**Results for point defects in crystals that contain barium: distance to the site's neighbours, change in volume per atom and gap between filled and empty levels**

Calculated quantities: distance to the site's neighbours, change in volume per atom and gap between filled and empty levels. Set: 11 point defects in crystals that contain barium. Method: HSE06. Program: unnamed code.

```
crystal    crystal structure                      defect  mean distance to neighbours (Å)  change in volume (%)  gap between filled and empty levels (eV)
Ba3SnO                 Pm-3m   P-doped, cell of 35 atoms                             3.82                -1.777                                      0.00
BaScCuSe3               Cmcm                    16.7% Pb                             2.79                 3.622                                      0.00
BaSi2                   Pnma  Ru-doped, cell of 24 atoms                             2.44                -0.198                                      0.33
BaCuN                   C2/c   P-doped, cell of 36 atoms                             2.15                 3.421                                      0.71
BaLaAlS4              P2_1/m  Zr-doped, cell of 28 atoms                             2.70                -1.454                                      0.83
BaSnO3      cubic perovskite                     8.33% S                             2.37                 6.508                                      1.64
Ba2SiTe4              P2_1/m  Sr-doped, cell of 28 atoms                             3.50                -0.817                                      1.81
BaHfN2                P4/nmm  Ti-doped, cell of 32 atoms                             2.06                -1.448                                      2.25
BaNiO3                P6_3mc  Pt-doped, cell of 30 atoms                             2.00                 2.868                                      3.02
BaTiO3                  Amm2                    12.5% Zr                             2.09                 1.533                                      3.92
Ba3SiO5               I4/mcm  Ge-doped, cell of 72 atoms                             1.75                 0.500                                      5.02
```

Crystals with a larger distance to the site's neighbours mostly have a smaller gap between filled and empty levels. The tendency does not hold for Sr-doped Ba2SiTe4 compared with Ru-doped BaSi2. Although the distance to the site's neighbours of Sr-doped Ba2SiTe4 is larger (3.50 Å against 2.44 Å), its gap between filled and empty levels, 1.81 eV, is larger than the 0.33 eV of Ru-doped BaSi2. The largest distance to the site's neighbours in the table belongs to P-doped Ba3SnO (3.82 Å), the smallest to Ge-doped Ba3SiO5 (1.75 Å).